Each row of the table is one of 10 crystals of space group P4mm that contain oxygen. The volume per atom, band gap and density are given for each. The calculations used PBE and were run in GPAW. Band gaps calculated with PBE are usually smaller than measured ones. A word of caution. These calculations do not show whether a crystal can be made. Some of the crystals here exist only on paper.

```
crystal,volume per atom (Å³),band gap (eV),density (g/cm³)
SrHfO3,14.4,3.730,7.25
RbTaO3,17.1,2.314,6.12
BaTi2SnO6,13.9,1.232,5.37
SrZrO3,14.5,3.377,5.19
SrTiO3,12.3,1.877,4.94
SrCaTi2O6,12.2,1.831,4.35
TiGeO3,13.2,1.736,4.23
NaNbAl2O6,12.8,0.216,3.45
KTiO3,15.5,0.000,2.89
LiTiO3,11.9,0.000,2.88
```

The band gap and the density tend to rise together in this table. A crystal with a larger band gap will most often have a higher density. A few may break the pattern. Not every pair follows the trend. For SrTiO3 the band gap is 1.877 eV and the density is 4.94 g/cm³. For BaTi2SnO6 they are 1.232 eV and 5.37 g/cm³. So SrTiO3 has the larger band gap, but its density is lower. Look at the 4 crystals that contain strontium. On average their band gap is 2.704 eV. For all the others it is 0.916 eV.